Mean nearest-neighbour distance, minimum optical phonon frequency and maximum zone-centre phonon frequency without LO shift in a set of crystals that contain hafnium

The table below lists the mean nearest-neighbour distance, minimum optical phonon frequency and maximum zone-centre phonon frequency without LO shift of 14 crystals that contain hafnium, as calculated with SevenNet-l3i5 in SevenNet 0.13.0. Mean atomic masses are fixed by the chemical formula and therefore require no calculation.

<table>
<tr><th>crystal</th><th>structure</th><th>mean atomic mass (u)</th><th>mean nearest-neighbour distance (Å)</th><th>min. optical phonon at Γ (cm⁻¹)</th><th>max. phonon at Γ, no LO shift (cm⁻¹)</th></tr>
<tr><td>Ca2HfTeO6</td><td>C2/m</td><td>48.22</td><td>2.1430</td><td>-202</td><td>684.6</td></tr>
<tr><td>Hf2SiGeO8</td><td>Imm2</td><td>48.81</td><td>1.8763</td><td>-152</td><td>833.9</td></tr>
<tr><td>Hf2SiSnO8</td><td>Immm</td><td>52.65</td><td>1.9235</td><td>70</td><td>775.0</td></tr>
<tr><td>Zr3Hf2O10</td><td>C2/m</td><td>52.71</td><td>2.2033</td><td>71</td><td>627.9</td></tr>
<tr><td>Ba3HfTi2O9</td><td>P4/mmm</td><td>55.35</td><td>2.1888</td><td>-282</td><td>661.3</td></tr>
<tr><td>Zr2HfAlN4</td><td>I-4m2</td><td>55.49</td><td>2.1561</td><td>-86</td><td>566.1</td></tr>
<tr><td>Zr3HfS8</td><td>Amm2</td><td>59.05</td><td>2.5716</td><td>46</td><td>358.7</td></tr>
<tr><td>Hf2GeN4</td><td>P2_1/m</td><td>69.38</td><td>1.9592</td><td>75</td><td>788.2</td></tr>
<tr><td>HfO2</td><td>I4_1/amd</td><td>70.16</td><td>2.0665</td><td>112</td><td>616.9</td></tr>
<tr><td>HfNbN2</td><td>P-6m2</td><td>74.85</td><td>2.2451</td><td>117</td><td>716.0</td></tr>
<tr><td>La2HfPbO6</td><td>R-3</td><td>75.95</td><td>2.2018</td><td>68</td><td>623.4</td></tr>
<tr><td>Hf2RuN3</td><td>P-3m1</td><td>83.35</td><td>2.1896</td><td>-275</td><td>502.5</td></tr>
<tr><td>Li2HfTa</td><td>Pmm2</td><td>93.33</td><td>2.8091</td><td>53</td><td>424.7</td></tr>
<tr><td>ZrHf3Se8</td><td>P-42m</td><td>104.87</td><td>2.6903</td><td>-30</td><td>221.6</td></tr>
</table>

- As a rule, those crystals whose maximum zone-centre phonon frequency without LO shift is higher have a mean nearest-neighbour distance that is smaller.
- An exception is HfNbN2 compared with Zr2HfAlN4. Its maximum zone-centre phonon frequency without LO shift is higher: 716.0 cm⁻¹ versus 566.1 cm⁻¹. Its mean nearest-neighbour distance is larger: 2.2451 Å versus 2.1561 Å.
- The same irregularity appears in the comparison of Ba3HfTi2O9 with HfO2, where Ba3HfTi2O9 combines the higher maximum zone-centre phonon frequency without LO shift (661.3 cm⁻¹, against 616.9 cm⁻¹) with a mean nearest-neighbour distance that is larger (2.1888 Å, against 2.0665 Å).
- The 4 crystals that contain zirconium have a mean maximum zone-centre phonon frequency without LO shift of 443.6 cm⁻¹, compared with 662.6 cm⁻¹ for the others.

Imaginary frequencies are listed in the table as negative numbers by convention, and their presence shows that the structure, as considered here, is not stable.